Calculations with LAK, performed in VASP, provide the mean nearest-neighbour distance, band gap and formation energy of the 12 crystals of space group I-4m2 gathered in the following table. The mean atomic mass is not a result of the calculations but follows directly from the chemical formula.

```
crystal	mean nearest-neighbour distance (Å)	band gap (eV)	mean atomic mass (u)	formation energy (eV/atom)
NbAlO4	1.933	2.06	31	-2.98
NbGaO4	1.995	2.25	38	-2.52
Si5Sn	2.424	0.79	43	0.12
Al3As2P	2.438	2.20	44	-0.64
Hf2SiGeO8	1.759	5.74	49	-3.24
Zn3SeS2	2.392	2.59	57	-1.04
Ga3As2P	2.450	1.47	65	-0.51
Ga5As4P	2.468	1.27	68	-0.50
In5AsP4	2.601	1.07	77	-0.46
In3As2P	2.646	0.57	88	-0.46
In5As4P	2.662	0.44	90	-0.45
Ta2Ge2SnC	2.386	0.00	106	0.26
```

- Of all entries, Hf2SiGeO8 shows the largest band gap and Ta2Ge2SnC the smallest.
- Crystals with a higher formation energy tend to have a smaller band gap.
- Among the departures from this tendency is Zn3SeS2. Its formation energy of -1.04 eV/atom exceeds the -2.98 eV/atom of NbAlO4, whereas its band gap (2.59 eV) is larger than the 2.06 eV found for NbAlO4.
- If we separate the 3 crystals that contain oxygen from the rest, their mean band gap is 3.35 eV, against 1.16 eV for the others.